This table gives band gap, ionisation energy and electron affinity for 8 films that contain magnesium. None of these values are measured. They come from LDA calculations carried out in CP2K. We took the structures as relaxed with PBEsol and did not relax them again.

\begin{tabular}{lrrrrr}
\hline
crystal & crystal structure & film & band gap (eV) & ionisation energy (eV) & electron affinity (eV) \\
\hline
MgSiO3(100) & C2/m & 18.5 Å & 4.40 & 8.20 & 3.800 \\
MgPbO3(11-20) & R3c & 5.4 Å & 0.65 & 7.03 & 6.383 \\
MgGeO3(100) & C2/m & 10.7 Å & 1.73 & 6.65 & 4.919 \\
MgSiN2(010) & Pna2\_1 & 6.5 Å & 2.66 & 5.83 & 3.166 \\
Mg2SiSnN4(100) & I-4 & 11.8 Å & 0.20 & 5.64 & 5.435 \\
MgSiP2(110) & I-42d & 8.1 Å & 1.07 & 5.60 & 4.529 \\
MgGeN2(11-20) & R3m & 8.0 Å & 0.68 & 5.21 & 4.537 \\
Mg2ZnO3(001) & I4/mmm & 19.0 Å & 2.04 & 4.60 & 2.564 \\
\hline
\end{tabular}

Looking at the electron affinity column, the largest value is 6.383 eV for MgPbO3(11-20) and the smallest is 2.564 eV for Mg2ZnO3(001). The band gap and the electron affinity tend to move in opposite directions here: a larger band gap usually comes with a smaller electron affinity. MgSiO3(100) and Mg2ZnO3(001) go against this trend. MgSiO3(100) has the larger band gap of the two (4.40 eV against 2.04 eV), yet its electron affinity (3.800 eV) is larger than that of Mg2ZnO3(001) (2.564 eV).